Calculations with r2SCAN+rVV10 in VASP were carried out for 12 crystals that contain tin, and the resulting band gaps are collected in the table. Geometries were taken from a previous relaxation with rev-vdW-DF2. Unlike the other columns, the mean atomic mass is taken from the formula rather than from the calculations.

\begin{tabular}{lrrr}
\hline
crystal & structure & mean atomic mass (u) & band gap (eV) \\
\hline
VMoSn2Se8 & P2/m & 85 & 0.00 \\
Si3Sn2Pb2C3 & R3m & 77 & 0.00 \\
GeSn3Te8 & P2/m & 121 & 0.00 \\
MgCdSn2Se4 & P2/m & 86 & 0.00 \\
CdSnO2 & P4/nmm & 66 & 0.00 \\
GeSnBi2Te5 & R3m & 139 & 0.15 \\
ZnSnO2 & P4/nmm & 54 & 0.18 \\
SnPb4TeSe4 & R3m & 139 & 0.49 \\
TiSn3Se5S3 & P3m1 & 75 & 0.54 \\
SnBi2Te4 & R-3m & 150 & 0.56 \\
SnBiSbS4 & R3m & 83 & 0.60 \\
Ge4SnTe4S & R3m & 95 & 0.67 \\
\hline
\end{tabular}

A mean band gap of 0.60 eV is obtained for the 3 crystals that contain sulfur, compared with 0.15 eV for the others. When mean atomic mass is compared with band gap, no clear pattern is found for these crystals.